For 6 films with (11-20) faces, the work function and net spin moment per atom given below were obtained from PBE calculations performed with GPAW. These calculations were performed on structures relaxed earlier with PBEsol.

\begin{tabular}{lrrrr}
\hline
crystal & crystal structure & film & work function (eV) & net moment per atom (μB) \\
\hline
CoCu(11-20) & WC type & 6.1 Å & 3.92 & 0.9 \\
FeCo(11-20) & R-3m & 8.7 Å & 3.48 & 2.1 \\
NiCu(11-20) & WC type & 7.4 Å & 4.47 & 0.2 \\
VTl2CS(11-20) & P-6m2 & 6.9 Å & 3.41 & 0.2 \\
CoRh(11-20) & R-3m & 3.9 Å & 4.28 & 1.3 \\
MnHgTe2(11-20) & R3m & 9.1 Å & 4.36 & 1.2 \\
\hline
\end{tabular}

In the present data, the work function gives no reliable indication of the net spin moment per atom.